Films that contain titanium: calculated density of states near the Fermi level and work function

Using VASP with PBE, I calculated the density of states near the Fermi level and work function of 9 films that contain titanium, as listed below. All structures had been relaxed with LDA first, and the calculations here were done on those.

```
crystal,crystal structure,film,DOS within 0.2 eV of the Fermi level (states/eV per atom),work function (eV)
Ti3Se2O4(001),–,"9 Å, Se at the surface",0.5,5.25
TiSi2(001),Cmcm,7.1 Å,0.4,4.44
TiTaAl4(010),Amm2,3.9 Å,0.7,4.17
TiSi(001),Pnma,9.9 Å,0.8,4.09
TiNi(001),Cmcm,18.4 Å,0.8,3.90
Ti2Ag(110),I4/mmm,4.0 Å,1.5,3.85
Ti2Ta5W7(100),–,"11 Å, Ti at the surface",1.1,3.78
TiMo(100),Cmmm,10.9 Å,1.3,3.69
TiB(001),Pnma,6.7 Å,0.8,3.63
```

There was a general tendency for a larger work function to go with a lower density of states near the Fermi level. Ti2Ag(110) and TiB(001) did not fit this. The work function of Ti2Ag(110) was larger (3.85 eV against 3.63 eV), but its density of states near the Fermi level was higher, 1.5 states/eV per atom against 0.8 states/eV per atom. With almost equal work function, 3.90 eV for TiNi(001) and 3.85 eV for Ti2Ag(110), the two still differed clearly in density of states near the Fermi level, 0.8 states/eV per atom against 1.5 states/eV per atom. The lowest density of states near the Fermi level belonged to TiSi2(001) (0.4 states/eV per atom) and the highest density of states near the Fermi level to Ti2Ag(110) (1.5 states/eV per atom).